Crystals of four elements: Fermi velocity and degree of spin polarisation near the Fermi level

The table below lists the Fermi velocity and degree of spin polarisation near the Fermi level of 11 crystals of four elements, all calculated with LDA in SIESTA 5.4.2. Calculations like these don't tell us whether all of these crystals can actually be made. Some of them exist only on paper.

| crystal | structure | mean Fermi velocity (×10⁵ m/s) | degree of spin polarisation (%) |
|---|---|---|---|
| TaAlCoRu | Pmmm | 2.9 | 14.7 |
| FeNiPdPt | Pmmm | 3.0 | 56.9 |
| TaCoAgRu | Pmmm | 2.6 | 52.6 |
| RbTiSeO | Pmm2 | 2.1 | 89.0 |
| TaCoNiRu | Pmmm | 2.7 | 1.7 |
| InCoCuPd | F-43m | 2.6 | 58.3 |
| KTiSeO | Pmm2 | 2.1 | 88.6 |
| ScZrMnCo | P4mm | 2.5 | 52.2 |
| TiCrCN | P4/mmm | 3.2 | 45.9 |
| MgCrPCl | R3m | 2.5 | 61.6 |
| InCoCuAu | F-43m | 4.3 | 27.6 |

Crystals with a higher Fermi velocity mostly have a lower degree of spin polarisation near the Fermi level, though not in every case. This does not hold for TiCrCN and TaCoNiRu, though: the Fermi velocity of TiCrCN is higher (3.2 ×10⁵ m/s compared with 2.7 ×10⁵ m/s), yet its degree of spin polarisation near the Fermi level is higher than that of TaCoNiRu (45.9 % compared with 1.7 %). Splitting the table: 3 crystals contain ruthenium, and their mean degree of spin polarisation near the Fermi level is 23.0 %, against 60.0 % for the remaining ones.